Computed mean nearest-neighbour distance and surface energy, films that contain zinc

The table below lists the mean nearest-neighbour distance and surface energy of 9 films that contain zinc, which I calculated with PET-MAD-S 1.6 in UPET 0.3.1.

| crystal | crystal structure | film | mean nearest-neighbour distance (Å) | surface energy (J/m²) |
|---|---|---|---|---|
| Ca2ZnAg(010) | Amm2 | 8.1 Å | 2.870 | 0.7 |
| Mg2ZnHgTe4(11-20) | R3m | 6.9 Å | 2.702 | 0.3 |
| TiZn(110) | CsCl type | 6.6 Å | 2.663 | 2.0 |
| MgZn2Te3(11-20) | P3m1 | 6.5 Å | 2.624 | 0.4 |
| ZnAlPd4(100) | Pmn2_1 | 6.1 Å | 2.525 | 1.6 |
| ZnCu2(001) | Cmcm | 5.5 Å | 2.524 | 1.6 |
| Zn2HgTe2Se(100) | Imm2 | 4.3 Å | 2.521 | 0.2 |
| ZnCu4(110) | I4/m | 12.3 Å | 2.483 | 1.9 |
| MgZn3CdSe5(11-20) | R3m | 6.1 Å | 2.436 | 0.4 |

I get the largest mean nearest-neighbour distance for Ca2ZnAg(010), at 2.870 Å, and the smallest mean nearest-neighbour distance for MgZn3CdSe5(11-20), at 2.436 Å. Set side by side, the mean nearest-neighbour distances and surface energies of these crystals show no clear pattern. For ZnCu2(001) I get a mean nearest-neighbour distance of 2.524 Å and for Zn2HgTe2Se(100) one of 2.521 Å, so nearly the same. Their surface energies, 1.6 J/m² and 0.2 J/m², are clearly apart.